## Results for formation energy, mean nearest-neighbour distance and density of states near the Fermi level of crystals of space group P4/mmm that contain platinum

For 17 crystals of space group P4/mmm that contain platinum, the formation energy, mean nearest-neighbour distance and density of states near the Fermi level were calculated with PBEsol using VASP, and the values are given below. Unlike the other columns, the mean atomic mass follows directly from the formula.

| crystal | formation energy (eV/atom) | mean nearest-neighbour distance (Å) | DOS within 0.2 eV of the Fermi level (states/eV per atom) | mean atomic mass (u) |
|---|---|---|---|---|
| MnPd6Pt | -0.095 | 2.7231 | 1.5 | 111.1 |
| PtRhIr2 | 0.262 | 2.6374 | 1.2 | 170.6 |
| Pt7Rh | 0.030 | 2.6908 | 1.1 | 183.6 |
| NiPtMo6 | -0.006 | 2.7094 | 0.8 | 103.7 |
| Fe3Co4Pt | -0.015 | 2.4133 | 0.8 | 74.8 |
| InPt2Ir | -0.166 | 2.7764 | 0.7 | 174.3 |
| Ta3Pt5W2 | -0.464 | 2.7612 | 0.7 | 188.6 |
| AlInPt5 | -0.454 | 2.5853 | 0.6 | 159.6 |
| GdPtSn2 | -0.672 | 3.1116 | 0.6 | 147.4 |
| Al4CoNi2Pt | -0.723 | 2.4955 | 0.5 | 59.9 |
| InPt5Si | -0.549 | 2.5421 | 0.4 | 159.8 |
| Al4Ni3Pt | -0.743 | 2.5065 | 0.4 | 59.9 |
| Cu5Pt | -0.040 | 2.4989 | 0.3 | 85.5 |
| Mg2ZnPt | -0.468 | 2.7371 | 0.3 | 77.3 |
| Cu2AgPt | -0.059 | 2.5999 | 0.3 | 107.5 |
| Na2ZnPt | 0.079 | 2.5039 | 0.3 | 76.6 |
| CoPtSi4 | -0.562 | 2.3435 | 0.2 | 61.1 |

- Of all entries, GdPtSn2 has the largest mean nearest-neighbour distance, at 3.1116 Å, while CoPtSi4 has the smallest, at 2.3435 Å.
- Crystals with a larger mean nearest-neighbour distance tend to have a higher mean atomic mass as well.
- Against the trend, a larger mean nearest-neighbour distance is found for Mg2ZnPt than for InPt5Si (2.7371 Å and 2.5421 Å), whereas the mean atomic mass of Mg2ZnPt is lower: 77.3 u, compared with 159.8 u.